Computed density of states at the Fermi level and lattice parameter a of crystals of space group Pm-3m that contain carbon

For 9 crystals of space group Pm-3m that contain carbon we compute the density of states at the Fermi level and lattice parameter a with PBE in the unnamed plane-wave code. The table gives the values. The formula fixes the mean atomic mass, so this column is not a calculated result.

```json
[
  {"crystal": "NbV3C4", "DOS at the Fermi level (states/eV per atom)": 0.57, "a (Å)": 4.26, "mean atomic mass (u)": 36.7},
  {"crystal": "Fe4C", "DOS at the Fermi level (states/eV per atom)": 1.20, "a (Å)": 3.76, "mean atomic mass (u)": 47.1},
  {"crystal": "Zr3NbC4", "DOS at the Fermi level (states/eV per atom)": 0.22, "a (Å)": 4.65, "mean atomic mass (u)": 51.8},
  {"crystal": "Ru4C", "DOS at the Fermi level (states/eV per atom)": 1.23, "a (Å)": 4.00, "mean atomic mass (u)": 83.3},
  {"crystal": "Hf3NbC4", "DOS at the Fermi level (states/eV per atom)": 0.21, "a (Å)": 4.61, "mean atomic mass (u)": 84.6},
  {"crystal": "Ta3NbC4", "DOS at the Fermi level (states/eV per atom)": 0.35, "a (Å)": 4.48, "mean atomic mass (u)": 85.5},
  {"crystal": "Pd4C", "DOS at the Fermi level (states/eV per atom)": 0.82, "a (Å)": 4.12, "mean atomic mass (u)": 87.5},
  {"crystal": "Ir4C", "DOS at the Fermi level (states/eV per atom)": 1.24, "a (Å)": 4.07, "mean atomic mass (u)": 156.2},
  {"crystal": "Pt4C", "DOS at the Fermi level (states/eV per atom)": 1.05, "a (Å)": 4.16, "mean atomic mass (u)": 158.5}
]
```

- The lattice parameter a and the density of states at the Fermi level tend to run in opposite directions: where the lattice parameter a is larger, the density of states at the Fermi level is usually lower.
- A case that does not fit is the comparison of Ir4C (lattice parameter a 4.07 Å, density of states at the Fermi level 1.24 states/eV per atom) with Fe4C (lattice parameter a 3.76 Å, density of states at the Fermi level 1.20 states/eV per atom), where the larger lattice parameter a is accompanied by a higher density of states at the Fermi level.
- Ir4C gives the highest density of states at the Fermi level, 1.24 states/eV per atom. At the other end, Hf3NbC4 gives 0.21 states/eV per atom.
- For the 4 crystals that contain niobium, the mean density of states at the Fermi level is 0.34 states/eV per atom, compared with 1.11 states/eV per atom for the rest.